### How elemental crystals compare in Fermi velocity and mean nearest-neighbour distance

Calculations with rVV10 in Quantum ESPRESSO 7.5 supply the Fermi velocity and mean nearest-neighbour distance of 10 elemental crystals, which the following table sets side by side.

```
crystal  structure  mean Fermi velocity (×10⁵ m/s)  mean nearest-neighbour distance (Å)
Bi           Pm-3m                          15.656                                 3.29
Ge           Pm-3m                          13.746                                 2.72
Au             bcc                          13.546                                 2.89
Au             fcc                          13.126                                 2.96
Pb             bcc                          12.354                                 3.47
Cu             fcc                          10.787                                 2.58
Na             bcc                          10.683                                 3.58
Mg             hcp                          10.529                                 3.17
W              bcc                           7.826                                 2.77
Sc             bcc                           2.282                                 3.17
```

No crystal here has a mean nearest-neighbour distance above that of Na, 3.58 Å, and none falls below that of Cu, 2.58 Å. The mean nearest-neighbour distances scatter without a clear trend when we order the crystals by Fermi velocity. Cu and Na have nearly the same Fermi velocity, 10.787 ×10⁵ m/s and 10.683 ×10⁵ m/s, but clearly different mean nearest-neighbour distances, 2.58 Å and 3.58 Å.